The table below lists the band gap and maximum atomic spin moment of 8 sheets that contain chromium, all calculated with WC in Quantum ESPRESSO 7.5. These calculations start from structures that had already been relaxed with PBE.

| crystal | band gap (eV) | max. spin moment of an atom (μB) |
|---|---|---|
| CrI3 | 1.230 | 3.0 |
| CrCl3 | 1.663 | 2.7 |
| Cr2ICl5 | 1.398 | 2.7 |
| VCrBr6 | 0.000 | 2.9 |
| CrBr3 | 1.510 | 2.8 |
| CrI2Cl | 1.161 | 2.8 |
| Cr2I5Cl | 1.160 | 2.8 |
| Mn2CrO6 | 0.000 | 2.5 |

There is no obvious connection between the band gap and the maximum atomic spin moment across these crystals. The mean band gap is 1.345 eV over the 4 crystals that contain chlorine and 0.685 eV over the others.